**Crystals that contain molybdenum: mean nearest-neighbour distance and density**

The following table contains the mean nearest-neighbour distance and density of 16 crystals that contain molybdenum. All values are calculated, using rev-vdW-DF2 in CP2K.

| crystal | mean nearest-neighbour distance (Å) | density (g/cm³) |
|---|---|---|
| ReMoS4 (P2_1/m) | 2.3932 | 6.298 |
| ReMo2S6 (Cm) | 2.3934 | 5.973 |
| ReWMo2S8 (Pmm2) | 2.4074 | 6.292 |
| Mo2SeS3 (Pmm2) | 2.4444 | 5.380 |
| HfMoS4 (C2/m) | 2.4691 | 5.693 |
| W3MoTeSe3S4 (Pm) | 2.4792 | 7.865 |
| WMoSe2S2 (P-6m2) | 2.4848 | 7.184 |
| TiMoTeSe3 (P2_1/m) | 2.5958 | 6.190 |
| Hf2WMoSe8 (Pmm2) | 2.5978 | 7.671 |
| WMo3Te6S2 (P-6m2) | 2.6599 | 7.380 |
| TiMoTe3S (P3m1) | 2.6665 | 6.133 |
| Mo4Te7S (Cm) | 2.6692 | 7.106 |
| NbPt6Mo (P-6m2) | 2.7432 | 18.125 |
| MoTe2 (P6_3/mmc) | 2.7551 | 7.335 |
| WMoTe4 (Pmma) | 2.7559 | 8.239 |
| WMoTe4 (C2/m) | 2.7589 | 8.163 |

Of the crystals in the table, NbPt6Mo has the highest density (18.125 g/cm³) and Mo2SeS3 the lowest (5.380 g/cm³). On the whole, the density is higher where the mean nearest-neighbour distance is larger, though the tendency is not strict.

TiMoTe3S and W3MoTeSe3S4 run against this tendency. TiMoTe3S has the larger mean nearest-neighbour distance of the two (2.6665 Å against 2.4792 Å), yet its density is lower (6.133 g/cm³ against 7.865 g/cm³). The same departure is seen for HfMoS4 relative to ReMoS4. Although HfMoS4 has the larger mean nearest-neighbour distance (2.4691 Å against 2.3932 Å for ReMoS4), its density, 5.693 g/cm³, is lower than that of ReMoS4, which is 6.298 g/cm³. NbPt6Mo and MoTe2 have nearly the same mean nearest-neighbour distance (2.7432 Å and 2.7551 Å) but clearly different values of the density (18.125 g/cm³ and 7.335 g/cm³).